## Data on densities for crystals of space group R-3m

Using VASP with LDA, we calculated the densities of 11 crystals of space group R-3m, and the results are collected in the table. The mean atomic mass needs no calculation beyond the formula itself.

```
crystal   mean atomic mass (u)  density (g/cm³)
ScGaN2                      36              5.9
Ti2VB6                      24              4.9
As                          75              6.1
AlCu                        45              5.8
SrAu4P2                    134             11.8
Cu                          64              9.6
GaAs                        72              5.4
Fe2Pt3                     139             17.2
SiGe3S8                     42              3.8
PbBi2Te4                   162              8.2
Hf2C                       123             13.1
```

As a rule, though not always, the entries with a higher mean atomic mass also show a higher density. PbBi2Te4 and Hf2C run against this tendency: PbBi2Te4 has the higher mean atomic mass of the two (162 u against 123 u), yet its density is lower (8.2 g/cm³ against 13.1 g/cm³).

More room per atom decides the case of PbBi2Te4 and Hf2C: 32.77 Å³ against 15.56 Å³. With density equal to mean atomic mass over volume per atom, this makes PbBi2Te4 the less dense crystal despite its heavier atoms. Among all entries, Fe2Pt3 shows the highest density (17.2 g/cm³) and SiGe3S8 the lowest (3.8 g/cm³).